**Gap between filled and empty levels, change in volume per atom and distance to the site's neighbours of point defects in crystals that contain tantalum**

Each row of the table is one of 10 point defects in crystals that contain tantalum, and the columns give the gap between filled and empty levels, change in volume per atom and distance to the site's neighbours. These values were obtained by calculation with r2SCAN in the unnamed code.

| crystal | crystal structure | defect | gap between filled and empty levels (eV) | change in volume (%) | mean distance to neighbours (Å) |
|---|---|---|---|---|---|
| K3TaO8 | I-42m | Rb-doped, cell of 24 atoms | 3.940 | 1.79 | 2.7687 |
| TaNbO5 | Pm | Cl-doped, cell of 28 atoms | 0.000 | 0.93 | 2.4319 |
| TaInO4 | P2/c | 3.12% P | 1.393 | 2.48 | 2.4281 |
| TaGaO4 | P2/c | 12.5% S | 2.219 | 10.84 | 2.4028 |
| TaNO | P2_1/c | Cl-doped, cell of 24 atoms | 0.000 | 4.08 | 2.3616 |
| Ta2NbN3 | R32 | Hf-doped, cell of 24 atoms | 0.000 | 0.75 | 2.2597 |
| Sr2TaAlO6 | Fm-3m | S-doped, cell of 40 atoms | 3.599 | 3.88 | 2.2455 |
| MgTa2O6 | P4_2/mnm | Sn-doped, cell of 36 atoms | 0.000 | 0.78 | 2.0532 |
| LaTaO4 | Cmc2_1 | Nb-doped, cell of 24 atoms | 3.708 | -0.02 | 1.9919 |
| Ta2O5 | Pmmn | 25% V | 1.813 | -3.22 | 1.9338 |

It is worth checking whether gap between filled and empty levels and change in volume per atom are related. In this table they show no clear connection.